Calculations with LAK in VASP were carried out for 13 crystals of space group C2, and the resulting mean nearest-neighbour distance and band gap are collected in the table. No calculation is needed for the mean atomic mass, which is fixed by the formula of each crystal.

\begin{tabular}{lrrr}
\hline
crystal & mean atomic mass (u) & mean nearest-neighbour distance (Å) & band gap (eV) \\
\hline
B3AsO6 & 20.3 & 1.4121 & 5.150 \\
TiSi2O6 & 22.2 & 1.6405 & 4.796 \\
B3SbO6 & 25.0 & 1.4344 & 4.500 \\
B3BiO6 & 33.7 & 1.4514 & 4.293 \\
K2GePbO4 & 52.8 & 2.0944 & 3.304 \\
K2GeSnO4 & 41.7 & 2.0671 & 2.966 \\
YAl2Ga2InN6 & 40.1 & 1.9934 & 2.090 \\
V4WMoO16 & 33.6 & 1.7435 & 1.296 \\
In5As3N2 & 82.7 & 2.3578 & 0.000 \\
Nb3WSi2 & 86.5 & 2.5987 & 0.000 \\
Hf3WSi2 & 129.2 & 2.6500 & 0.000 \\
Mg10GaTl & 43.1 & 3.0700 & 0.000 \\
Ta3WSi2 & 130.5 & 2.5797 & 0.000 \\
\hline
\end{tabular}

The smallest mean nearest-neighbour distance is obtained for B3AsO6 (1.4121 Å) and the largest mean nearest-neighbour distance for Mg10GaTl (3.0700 Å). A larger band gap mostly goes together with a smaller mean nearest-neighbour distance in this table. A counterexample is given by K2GePbO4 and V4WMoO16. Although K2GePbO4 has the larger band gap (3.304 eV against 1.296 eV), a larger mean nearest-neighbour distance is obtained for it (2.0944 Å against 1.7435 Å). A steady increase in mean nearest-neighbour distance is seen when one element is replaced by the next one down its group: B3AsO6 1.4121 Å, B3SbO6 1.4344 Å, B3BiO6 1.4514 Å.